### Calculated lattice parameter b, refractive index and lattice parameter c for crystals of space group P1

The values in this table were calculated, not taken from elsewhere: lattice parameter b, refractive index and lattice parameter c for 16 crystals of space group P1, from PBEsol runs in VASP.

<table>
<tr><th>crystal</th><th>b (Å)</th><th>long-wavelength refractive index</th><th>c (Å)</th></tr>
<tr><td>ZrHfSiO6</td><td>5.697</td><td>1.64</td><td>6.32</td></tr>
<tr><td>TiSiGeSnO8</td><td>5.429</td><td>1.67</td><td>7.57</td></tr>
<tr><td>SiGeSnO6</td><td>5.178</td><td>1.76</td><td>5.77</td></tr>
<tr><td>BPSO3</td><td>4.558</td><td>1.85</td><td>4.97</td></tr>
<tr><td>YScSiGeO7</td><td>5.483</td><td>1.89</td><td>5.56</td></tr>
<tr><td>ScInSiGeO7</td><td>5.444</td><td>1.93</td><td>5.45</td></tr>
<tr><td>TiGe3N4O2</td><td>5.611</td><td>2.12</td><td>5.62</td></tr>
<tr><td>Ti2SiGeN4O2</td><td>5.655</td><td>2.21</td><td>5.67</td></tr>
<tr><td>ZrHf2SnO8</td><td>5.125</td><td>2.22</td><td>5.36</td></tr>
<tr><td>YScTa2O8</td><td>5.121</td><td>2.26</td><td>5.29</td></tr>
<tr><td>Al3InB2N6</td><td>5.201</td><td>2.31</td><td>5.22</td></tr>
<tr><td>Ti3GeN4O2</td><td>5.789</td><td>2.35</td><td>5.82</td></tr>
<tr><td>ZrHf2TiO8</td><td>5.095</td><td>2.36</td><td>5.23</td></tr>
<tr><td>BPS3O</td><td>5.175</td><td>2.36</td><td>5.19</td></tr>
<tr><td>YAl2Ga2InN6</td><td>5.746</td><td>2.44</td><td>5.76</td></tr>
<tr><td>HfSi2Ge2SnN8</td><td>5.833</td><td>2.54</td><td>6.04</td></tr>
</table>

Of all the crystals in the table, HfSi2Ge2SnN8 came out with the highest refractive index, 2.54, while ZrHfSiO6 came out with the lowest refractive index, 1.64. Across these crystals, knowing the refractive index told little about the lattice parameter c. For the 13 crystals that contain oxygen, the refractive index averaged 2.05, compared with 2.43 for the remaining ones.